### Computed band gap and lattice parameter a of crystals of space group P312

The following table holds the band gap and lattice parameter a of 7 crystals of space group P312. Each value was obtained from an r2SCAN+D3(BJ) calculation in VASP.

| crystal | band gap (eV) | a (Å) |
|---|---|---|
| TiPbBr6 | 1.652 | 7.0339 |
| ZrPbBr6 | 2.925 | 7.1709 |
| GePbBr6 | 1.292 | 7.0883 |
| BiSbI6 | 2.174 | 7.4967 |
| SrBiAsS6 | 0.227 | 6.3956 |
| GaInGe2Te6 | 0.482 | 7.0508 |
| CaSbAsO6 | 3.889 | 5.0489 |

Among these crystals, BiSbI6 reaches the largest lattice parameter a. The crystal with the smallest lattice parameter a is CaSbAsO6. The band gap and the lattice parameter a show no clear relation in this table.

The calculations leave open whether each of these crystals can be made. Some exist only as proposals on paper.